## Computed defect formation energy and density of states near the Fermi level of oxygen interstitials

This page collects calculated values of defect formation energy and density of states near the Fermi level for 9 oxygen interstitials. All calculations were carried out in VASP with r2SCAN.

```
crystal     crystal structure                            defect  defect formation energy (eV)  DOS within 0.4 eV of the Fermi level (states/eV per atom)
HfTaNbC3                 I4mm  O interstitial, cell of 31 atoms                           1.3                                                      0.263
ZrHfMo2Si2             Pmc2_1  O interstitial, cell of 25 atoms                          -2.7                                                      0.417
Cs2TaBr6                Fm-3m  O interstitial, cell of 37 atoms                          -2.8                                                      0.603
Sr2AlMoO6               Fm-3m  O interstitial, cell of 41 atoms                           1.4                                                      0.191
La                        fcc  O interstitial, cell of 37 atoms                          -6.0                                                      1.516
Nb4WCN4                  P3m1  O interstitial, cell of 41 atoms                           2.4                                                      0.212
Zr3TiNb2N6                 Cm  O interstitial, cell of 25 atoms                          -0.1                                                      0.313
ZrHfTi4N6                C2/m  O interstitial, cell of 25 atoms                           1.0                                                      0.349
PtSn4                    Ccce  O interstitial, cell of 31 atoms                          -1.9                                                      0.298
```

The densities of states near the Fermi level range from 0.191 states/eV per atom for the O interstitial in Sr2AlMoO6 to 1.516 states/eV per atom for the O interstitial in La. There is a general tendency for the density of states near the Fermi level to decrease as the defect formation energy increases, with some departures from it. A case that does not fit is the comparison of the O interstitial in ZrHfTi4N6 (defect formation energy 1.0 eV, density of states near the Fermi level 0.349 states/eV per atom) with the O interstitial in PtSn4 (defect formation energy -1.9 eV, density of states near the Fermi level 0.298 states/eV per atom), where the higher defect formation energy is accompanied by a higher density of states near the Fermi level. Each defect is neutral, and its energy is stated for atoms exchanged with the pure elements.